Computed Young's modulus and elastic constant C33 of crystals that contain silver

The table lists Young's modulus and elastic constant C33 for 13 crystals that contain silver, calculated at the PET-OMAD-S level with UPET 0.3.1.

| crystal | Young's modulus (GPa) | C33 (GPa) |
|---|---|---|
| TiAgIr2 (P4/mmm) | 311 | 360 |
| AgPt (P4/mmm) | 155 | 220 |
| In2AgAsSe2 (I-4m2) | 47 | 65 |
| GaAgTeSe (P4/mmm) | 63 | 131 |
| GaAg2BS4 (I-4) | 61 | 95 |
| AgHF2 (R-3m) | 11 | 74 |
| AlAg (I4_1/amd) | 57 | 177 |
| Lu4Ag2AuRu (R-3m) | 90 | 149 |
| AgInTe2 (R-3m) | 54 | 70 |
| InAg6Pb (P4/mmm) | 52 | 103 |
| Ag6RhIr (P-6m2) | 136 | 256 |
| ZnCuAgGeS4 (I-4) | 71 | 101 |
| InAgS2 (I-42d) | 43 | 69 |

Extremes of Young's modulus: TiAgIr2 at 311 GPa and AgHF2 at 11 GPa. Young's modulus and elastic constant C33 tend to increase together across the table. An exception is ZnCuAgGeS4: its Young's modulus is higher than that of AlAg (71 GPa against 57 GPa), yet its elastic constant C33 is lower (101 GPa against 177 GPa). In2AgAsSe2 likewise departs from the trend relative to AgHF2, combining a higher Young's modulus (47 GPa vs. 11 GPa) with a lower elastic constant C33 (65 GPa vs. 74 GPa). Such calculations do not show whether all of these crystals can be made, and some exist only on paper.